# A table of density and formation energy for crystals that contain selenium

Here we look at 14 crystals that contain selenium. For each one, the table gives the density and formation energy, calculated with MACE-MPA-0 using MACE. One point to remember is that some of these crystals exist only on paper. Calculations of this kind do not show whether they can all be made.

```
crystal,density (g/cm³),formation energy (eV/atom)
Zn3SeS2 (Cm),4.4,-0.771
Mg2Ge2Te3Se3 (Cm),4.9,-0.426
Zr2SiGeSe8 (Pmmm),5.0,-0.577
MnCoSeS (P-6m2),5.9,-0.290
In4Te2SeS (Pm),5.5,-0.369
TlCuSe2 (I-42d),6.6,-0.239
TaNbSe5 (C2/m),5.6,-0.435
Cs2Y2Hg2Se5S (Amm2),5.4,-1.252
NaLaTi2Se6 (Amm2),4.8,-1.184
HgPbSe2 (R-3m),8.7,-0.298
ZnSnSeS (R3m),4.3,-0.473
KZr2BiSe6 (P4/mmm),5.2,-0.852
KInSeO (Pmm2),3.9,-1.143
PdSbSe (P2_13),7.8,-0.421
```

The density and the formation energy tend to go together here. In most cases, a crystal whose density is higher also has a formation energy that is higher, although there can be exceptions. One exception is given by Cs2Y2Hg2Se5S and ZnSnSeS, with values of density of 5.4 g/cm³ and 4.3 g/cm³ and values of formation energy of -1.252 eV/atom and -0.473 eV/atom. Here the crystal with the higher density, Cs2Y2Hg2Se5S, has the lower formation energy. In4Te2SeS and Cs2Y2Hg2Se5S have nearly the same density, 5.5 g/cm³ and 5.4 g/cm³, but their formation energy differs clearly: -0.369 eV/atom against -1.252 eV/atom.